### Computed refractive index, effective electron mass and Debye temperature for crystals that contain germanium

The table lists the refractive index, effective electron mass and Debye temperature of 6 crystals that contain germanium, calculated with r2SCAN in the unnamed code.

| crystal | structure | long-wavelength refractive index | electron mass (mₑ) | elastic Debye temperature (K) |
|---|---|---|---|---|
| Th2SiGeO8 | I-4m2 | 1.9 | 0.74 | 402 |
| Ca2SiGeO6 | Fm-3m | 1.9 | 0.32 | 873 |
| Sr2HfGeO6 | Fm-3m | 2.0 | 0.89 | 575 |
| HfGeO4 | Cmmm | 2.1 | 0.37 | 587 |
| SiGe5N8 | I-4 | 2.3 | 0.26 | 698 |
| TiGeO4 | Cmmm | 2.3 | 0.64 | 785 |

Of all entries, Ca2SiGeO6 has the highest Debye temperature, at 873 K, and Th2SiGeO8 the lowest Debye temperature, at 402 K. In most cases, the higher the Debye temperature, the smaller the effective electron mass. Compared with SiGe5N8, Ca2SiGeO6 has a higher Debye temperature (873 K versus 698 K) and yet a larger effective electron mass (0.32 mₑ versus 0.26 mₑ).